Crystals that contain sulfur, calculated mean nearest-neighbour distance and lattice thermal conductivity at 300 K

For 8 crystals that contain sulfur, the table lists mean nearest-neighbour distance and lattice thermal conductivity at 300 K as calculated at the r2SCAN level in VASP. The mean atomic mass column comes from the formula alone, not from the calculations.

| crystal | mean atomic mass (u) | mean nearest-neighbour distance (Å) | lattice thermal conductivity at 300 K (W/(m K)) |
|---|---|---|---|
| GaAsS4 (I-4) | 45.5 | 2.198 | 5.4 |
| Zn2BeSe2S (Imm2) | 55.0 | 2.306 | 15.4 |
| ZnHgS2 (P-4m2) | 82.5 | 2.402 | 2.6 |
| MgZn2Se2S (Imm2) | 57.5 | 2.425 | 12.7 |
| MgS (P4_2/mnm) | 28.2 | 2.427 | 20.2 |
| MgZnSeS (R3m) | 50.2 | 2.428 | 16.8 |
| MgHgS2 (I-42d) | 72.3 | 2.475 | 1.3 |
| CdS (wurtzite) | 72.2 | 2.547 | 14.7 |

At the top end of lattice thermal conductivity at 300 K is MgS with 20.2 W/(m K). At the bottom end is MgHgS2 with 1.3 W/(m K). As a rule, a higher mean atomic mass goes with a lower lattice thermal conductivity at 300 K here, with some exceptions.

Zn2BeSe2S and GaAsS4 go against this: Zn2BeSe2S has the higher mean atomic mass of the two (55.0 u against 45.5 u), yet its lattice thermal conductivity at 300 K is higher (15.4 W/(m K) against 5.4 W/(m K)). MgHgS2 and CdS have nearly the same mean atomic mass (72.3 u and 72.2 u) but clearly different lattice thermal conductivity at 300 K (1.3 W/(m K) and 14.7 W/(m K)).